Calculated density and volume per atom of crystals that contain tungsten

For 9 crystals that contain tungsten, density and volume per atom were calculated with MACE-MPA-0 in MACE 0.3.16 and are tabulated below. Unlike the other columns, the mean atomic mass follows from the formula alone.

| crystal | structure | mean atomic mass (u) | density (g/cm³) | volume per atom (Å³) |
|---|---|---|---|---|
| CrWN2 | P3m1 | 66.0 | 11.91 | 9.20 |
| WC | P6_3mc | 97.9 | 13.47 | 12.07 |
| VWGe4 | F222 | 87.6 | 9.71 | 14.97 |
| TiWGe4 | P4/mmm | 87.0 | 9.19 | 15.72 |
| WMoAs2P2 | Cm | 81.9 | 8.57 | 15.88 |
| W5Mo2 | C2/m | 158.7 | 16.55 | 15.92 |
| TiW6 | Fmmm | 164.4 | 17.00 | 16.06 |
| TaW | Cmm2 | 182.4 | 17.73 | 17.08 |
| HfW | Cmmm | 181.2 | 16.30 | 18.46 |

HfW shows the largest volume per atom here (18.46 Å³), while CrWN2 shows the smallest (9.20 Å³). A larger volume per atom mostly goes with a higher mean atomic mass. Compared with WC, WMoAs2P2 has a larger volume per atom (15.88 Å³, 12.07 Å³) and still a lower mean atomic mass (81.9 u, 97.9 u). WMoAs2P2 and W5Mo2 have nearly the same volume per atom (15.88 Å³, 15.92 Å³) but clearly different mean atomic masses (81.9 u, 158.7 u).